The table below lists the distance to the site's neighbours, change in volume per atom and density of states near the Fermi level of 9 point defects in crystals that contain silicon, all calculated with PBE in VASP.

```json
[
  {"crystal": "Si4GeC3", "crystal structure": "Cm", "defect": "16.7% As", "mean distance to neighbours (Å)": 2.41, "change in volume (%)": 8.652, "DOS within 0.4 eV of the Fermi level (states/eV per atom)": 0.119},
  {"crystal": "Si2GeC", "crystal structure": "R3m", "defect": "12.5% Al, +0.5% biaxial strain in the (0001) plane", "mean distance to neighbours (Å)": 2.14, "change in volume (%)": 1.232, "DOS within 0.4 eV of the Fermi level (states/eV per atom)": 0.144},
  {"crystal": "Ca2Si3C", "crystal structure": "R32", "defect": "B-doped, cell of 24 atoms", "mean distance to neighbours (Å)": 2.09, "change in volume (%)": 0.971, "DOS within 0.4 eV of the Fermi level (states/eV per atom)": 0.255},
  {"crystal": "TiSi2", "crystal structure": "Cmcm", "defect": "25% Hf", "mean distance to neighbours (Å)": 2.74, "change in volume (%)": 3.994, "DOS within 0.4 eV of the Fermi level (states/eV per atom)": 0.292},
  {"crystal": "TiTaSi2C4", "crystal structure": "P3m1", "defect": "12.5% P", "mean distance to neighbours (Å)": 1.86, "change in volume (%)": -0.501, "DOS within 0.4 eV of the Fermi level (states/eV per atom)": 0.299},
  {"crystal": "PdPtSi2", "crystal structure": "Pmn2_1", "defect": "25% Sb", "mean distance to neighbours (Å)": 2.84, "change in volume (%)": 10.610, "DOS within 0.4 eV of the Fermi level (states/eV per atom)": 0.347},
  {"crystal": "Ti3SiB2", "crystal structure": "P6_3/mmc", "defect": "25% N", "mean distance to neighbours (Å)": 2.15, "change in volume (%)": -3.411, "DOS within 0.4 eV of the Fermi level (states/eV per atom)": 0.480},
  {"crystal": "LaFeSi", "crystal structure": "P4/nmm", "defect": "Co-doped, cell of 24 atoms", "mean distance to neighbours (Å)": 2.34, "change in volume (%)": -0.083, "DOS within 0.4 eV of the Fermi level (states/eV per atom)": 0.806},
  {"crystal": "NiMoSi", "crystal structure": "half-Heusler", "defect": "Pd-doped, cell of 24 atoms", "mean distance to neighbours (Å)": 2.65, "change in volume (%)": 1.713, "DOS within 0.4 eV of the Fermi level (states/eV per atom)": 0.945}
]
```

PdPtSi2 with 25% Sb comes out with the largest distance to the site's neighbours, at 2.84 Å, while TiTaSi2C4 with 12.5% P has the smallest distance to the site's neighbours, at 1.86 Å. There is a rough trend that the distance to the site's neighbours is larger where the change in volume per atom is larger. The trend breaks for Si2GeC with 12.5% Al and Co-doped LaFeSi. Si2GeC with 12.5% Al has a change in volume per atom of 1.232 % and Co-doped LaFeSi one of -0.083 %, yet the distance to the site's neighbours is 2.14 Å for Si2GeC with 12.5% Al and 2.34 Å for Co-doped LaFeSi, so smaller for Si2GeC with 12.5% Al. B-doped Ca2Si3C and Ti3SiB2 with 25% N are a further case. With a change in volume per atom of 0.971 % against -3.411 %, B-doped Ca2Si3C has the larger change in volume per atom, and still its distance to the site's neighbours is smaller: 2.09 Å for B-doped Ca2Si3C, 2.15 Å for Ti3SiB2 with 25% N. The mean distance to the site's neighbours is 2.12 Å for the 4 crystals that contain carbon and 2.54 Å for all other crystals in the table.